The minimum direct gaps given below for 11 crystals that contain silicon were obtained from AM05 calculations performed with VASP 6.6.1. The crystal structures had previously been relaxed with PBE. The mean atomic mass listed in the table is not a calculated quantity but follows directly from the chemical formula.

```
crystal           mean atomic mass (u)  minimum direct gap (eV)
RuSi (P2_13)                      64.6                      0.3
SiGe4 (C2/m)                      63.7                      0.2
SiGe (Pnma)                       50.4                      0.2
SiGePbO6 (P2)                     44.9                      1.6
Si2Ge (C2/m)                      42.9                      0.5
HfSiGeO6 (P2)                     41.7                      4.4
Si4Ge (C2/m)                      37.0                      0.9
ZrSi2N4 (Pm)                      29.1                      2.2
SiGeN2O (Cc)                      28.9                      3.6
SiGeO4 (P-42_1m)                  27.5                      2.7
Mg4SiSnO8 (P2/m)                  26.6                      3.4
```

On the whole, the minimum direct gap tends to be smaller where the mean atomic mass is higher. A comparison of HfSiGeO6 and SiGeO4 runs against this tendency. HfSiGeO6 has the higher mean atomic mass of the two (41.7 u against 27.5 u), while its minimum direct gap (4.4 eV) is larger than that of SiGeO4 (2.7 eV). Averaged over the 5 crystals that contain oxygen, the minimum direct gap is 3.1 eV. For the other crystals the average is 0.7 eV.